### Computed mean nearest-neighbour distance, electron affinity, minimum direct gap and surface energy: films with (0001) faces

Using VASP with LDA, we computed mean nearest-neighbour distance, electron affinity, minimum direct gap and surface energy for 10 films with (0001) faces. The values follow.

| crystal | crystal structure | film | mean nearest-neighbour distance (Å) | electron affinity (eV) | minimum direct gap (eV) | surface energy (J/m²) |
|---|---|---|---|---|---|---|
| Al2O3(0001) | R-3c | 12.9 Å | 1.805 | 1.88 | 4.83 | 2.078 |
| LiNbO3(0001) | R-3 | 9.2 Å | 1.904 | 3.00 | 4.01 | 0.382 |
| LaCl3(0001) | P6_3/m | 10.8 Å | 2.793 | 3.12 | 3.93 | 0.525 |
| MgSnO3(0001) | R-3 | 4.6 Å | 1.922 | 2.63 | 3.37 | 1.118 |
| GeO2(0001) | P3_221 | 11.3 Å | 1.738 | 5.53 | 3.01 | 1.135 |
| GaInO3(0001) | R-3 | 9.3 Å | 1.968 | 4.66 | 1.94 | 1.382 |
| GaP(0001) | R-3m | 6.3 Å | 2.229 | 3.35 | 1.67 | 1.108 |
| Ag3AuS2(0001) | R32 | 11.0 Å | 2.297 | 5.14 | 0.75 | 0.936 |
| Te(0001) | P3_121 | 11.9 Å | 3.039 | 5.19 | 0.47 | 0.394 |
| Bi(0001) | R-3m | 3.8 Å | 3.054 | 4.47 | 0.46 | 0.315 |

Of all entries, Bi(0001) has the largest mean nearest-neighbour distance, at 3.054 Å, and GeO2(0001) the smallest, at 1.738 Å. A larger mean nearest-neighbour distance mostly goes with a smaller minimum direct gap. One case against the tendency is LaCl3(0001) versus GaInO3(0001): mean nearest-neighbour distance 2.793 Å against 1.968 Å, but minimum direct gap 3.93 eV against 1.94 eV, so the minimum direct gap of LaCl3(0001) is larger.